**Crystals that contain zinc: elastic constant C12, Young's modulus and effective electron mass**

For 8 crystals that contain zinc, the table reports the elastic constant C12, Young's modulus and effective electron mass. These are calculated values: the unnamed code was used with rVV10 throughout.

<table>
<tr><th>crystal</th><th>C12 (GPa)</th><th>Young's modulus (GPa)</th><th>electron mass (mₑ)</th></tr>
<tr><td>ZnCdC2N4 (R-3m)</td><td>72.68</td><td>60</td><td>0.65</td></tr>
<tr><td>ZnCN2 (R-3m)</td><td>66.66</td><td>86</td><td>0.63</td></tr>
<tr><td>ZnPbS2 (P6_3mc)</td><td>36.88</td><td>43</td><td>0.31</td></tr>
<tr><td>Zn2Al2Se5 (P-3m1)</td><td>36.64</td><td>52</td><td>0.28</td></tr>
<tr><td>ZnI2 (P4_2/nmc)</td><td>4.35</td><td>23</td><td>0.21</td></tr>
<tr><td>ZnPbTe2 (P6_3mc)</td><td>25.61</td><td>31</td><td>0.20</td></tr>
<tr><td>ZnAl2SiAs4 (I-42m)</td><td>45.70</td><td>100</td><td>0.07</td></tr>
<tr><td>ZnSiSe3 (R-3)</td><td>52.70</td><td>44</td><td>0.06</td></tr>
</table>

The elastic constant C12 ranges from 4.35 GPa for ZnI2 to 72.68 GPa for ZnCdC2N4. Crystals with a higher elastic constant C12 mostly have a higher Young's modulus as well, though not in every case. Compare ZnCdC2N4 with ZnAl2SiAs4. Although ZnCdC2N4 has the higher elastic constant C12 (72.68 GPa, against 45.70 GPa for ZnAl2SiAs4), its Young's modulus of 60 GPa is lower than the 100 GPa of ZnAl2SiAs4.